Computed densities, crystals that contain germanium

The table lists densities for 16 crystals that contain germanium, calculated with PBE in VASP. Mean atomic mass comes from the formula alone, not from the calculations.

| crystal | structure | density (g/cm³) | mean atomic mass (u) |
|---|---|---|---|
| Ca7Ge | Fm-3m | 2.0 | 44.1 |
| Ca2Ge2N | P4/mmm | 2.9 | 47.9 |
| Si3Ge2 | P4/mmm | 3.4 | 45.9 |
| AlGeS6 | Fm-3m | 3.6 | 36.5 |
| BeGe | P-3m1 | 4.4 | 40.8 |
| GeSbTe3 | P-6m2 | 5.0 | 115.4 |
| NiGe2 | Pn-3m | 5.1 | 68.0 |
| LiGe4N3 | P-43m | 5.6 | 42.4 |
| Ga6GeTe | P-6m2 | 5.7 | 77.3 |
| NiGe | zinc blende | 5.7 | 65.7 |
| VGe3 | Fm-3m | 6.5 | 67.2 |
| Zr4PdGe | F-43m | 7.3 | 90.7 |
| Zr6RuGe | Fm-3m | 7.3 | 90.1 |
| Fe3CoGe4 | C2/m | 7.7 | 64.6 |
| TiRu4Ge | P4/mmm | 10.2 | 87.5 |
| Hf3Ge | P-6m2 | 12.0 | 152.0 |

In most cases a higher mean atomic mass comes with a higher density. GeSbTe3 and Fe3CoGe4 run against this: GeSbTe3 has the higher mean atomic mass (115.4 u against 64.6 u), yet its density is lower, 5.0 g/cm³ against 7.7 g/cm³. Although the atoms of GeSbTe3 are heavier than those of Fe3CoGe4, each takes up 38.59 Å³ against 13.90 Å³. Since density is mean atomic mass divided by volume per atom, that is the full reason GeSbTe3 is less dense. The density spans 2.0 g/cm³ (Ca7Ge) to 12.0 g/cm³ (Hf3Ge).